# Computed elastic constant C44, volume per atom and formation energy for crystals of space group R3m

The elastic constant C44, volume per atom and formation energy reported here for 7 crystals of space group R3m are calculated values. They were obtained with UPET, using PET-MAD-S 1.6. The mean atomic mass is given for reference and is derived from the chemical formula alone.

```json
[
  {"crystal": "PdPtTe2", "mean atomic mass (u)": 139, "C44 (GPa)": 23.91, "volume per atom (Å³)": 23.63, "formation energy (eV/atom)": -0.34},
  {"crystal": "AlSbPN", "mean atomic mass (u)": 48, "C44 (GPa)": 27.99, "volume per atom (Å³)": 18.71, "formation energy (eV/atom)": -0.01},
  {"crystal": "VInC2", "mean atomic mass (u)": 47, "C44 (GPa)": 31.17, "volume per atom (Å³)": 13.91, "formation energy (eV/atom)": 0.54},
  {"crystal": "NaAsNCl", "mean atomic mass (u)": 37, "C44 (GPa)": 35.99, "volume per atom (Å³)": 16.08, "formation energy (eV/atom)": -0.39},
  {"crystal": "TaSi7C8", "mean atomic mass (u)": 30, "C44 (GPa)": 120.88, "volume per atom (Å³)": 10.81, "formation energy (eV/atom)": -0.26},
  {"crystal": "Zr2Hf2C3N", "mean atomic mass (u)": 74, "C44 (GPa)": 173.36, "volume per atom (Å³)": 12.60, "formation energy (eV/atom)": -1.36},
  {"crystal": "Ti4VC2N3", "mean atomic mass (u)": 31, "C44 (GPa)": 184.03, "volume per atom (Å³)": 9.60, "formation energy (eV/atom)": -1.50}
]
```

The elastic constant C44 is highest for Ti4VC2N3 (184.03 GPa) and lowest for PdPtTe2 (23.91 GPa). In general, a larger volume per atom is accompanied by a lower elastic constant C44. Counter to this tendency, the elastic constant C44 of NaAsNCl (35.99 GPa) is higher than that of VInC2 (31.17 GPa), even though the volume per atom of NaAsNCl is larger (16.08 Å³ vs 13.91 Å³). When the crystals are divided according to whether they contain carbon, the mean elastic constant C44 is 127.36 GPa for the 4 that do and 29.30 GPa for those that do not.